# Calculated work function and density of states near the Fermi level for films with (010) faces

This covers 13 films with (010) faces. The work function and density of states near the Fermi level in the table were all obtained from r2SCAN calculations in VASP 6.6.1. The structures themselves come from an earlier relaxation with PBEsol, not with the method used here.

```
crystal          crystal structure                     film  work function (eV)  DOS within 0.2 eV of the Fermi level (states/eV per atom)
Ti5Ni3Pt2(010)                   –  10 Å, Pt at the surface               4.721                                                        1.0
NiCu2Pt(010)                  C2/m                    6.6 Å               4.513                                                        0.9
Co3Te4Se2(010)                   –   9 Å, Se at the surface               5.128                                                        0.8
Ta2W3MoSi3(010)                  –   9 Å, Mo at the surface               4.089                                                        0.7
NiPdSi2(010)                Pmn2_1                    5.4 Å               5.007                                                        0.6
Al5CoNi(010)                    Cm                    5.6 Å               4.422                                                        0.6
ZrTiMo2C4(010)                C2/m                    6.2 Å               3.775                                                        0.5
MgIn2(010)                       –   9 Å, In at the surface               4.032                                                        0.5
NbW2MoSi8(010)                Cmmm                    7.9 Å               4.500                                                        0.4
Ta3B4(010)                    Immm                    8.2 Å               4.655                                                        0.4
Ni2SiGe(010)                Pmc2_1                   17.0 Å               4.361                                                        0.4
WMoO4(010)                    Cmmm                   10.5 Å               5.114                                                        0.3
NiPt5Si3(010)                 Amm2                   11.3 Å               5.161                                                        0.2
```

The work function and the density of states near the Fermi level don't appear to be related in any obvious way here.